### Change in volume per atom, distance to the site's neighbours and substitution energy of tin-doped crystals

All 10 tin-doped crystals in the table were run with SevenNet-0 in SevenNet, and the columns give change in volume per atom, distance to the site's neighbours and substitution energy.

```
crystal    crystal structure                      defect  change in volume (%)  mean distance to neighbours (Å)  substitution energy (eV)
AlGaIn2N4               P3m1  Sn-doped, cell of 32 atoms                 2.171                             2.14                       2.5
GaAs                    Pa-3  Sn-doped, cell of 64 atoms                 0.775                             2.68                       0.3
NbP                   I4_1md  Sn-doped, cell of 36 atoms                 1.959                             2.74                       2.5
TiTaAl6                 Cmmm  Sn-doped, cell of 32 atoms                 1.666                             2.91                       0.8
InN              zinc blende  Sn-doped, cell of 32 atoms                -0.717                             2.11                      -0.1
AlGa3O6                   R3  Sn-doped, cell of 40 atoms                 1.942                             2.10                       1.7
Ga3SbAsP                P3m1  Sn-doped, cell of 24 atoms                -0.349                             2.61                       0.4
Si7Ge                   P3m1  Sn-doped, cell of 32 atoms                 1.099                             2.54                       0.5
AlP                 wurtzite  Sn-doped, cell of 36 atoms                 1.228                             2.55                       1.2
WSiGe                   I4mm  Sn-doped, cell of 27 atoms                 1.730                             2.76                       1.0
```

Comparing change in volume per atom with distance to the site's neighbours across the table, I don't see a clear pattern. Each defect is neutral, and the energies assume atoms are exchanged with the pure elements.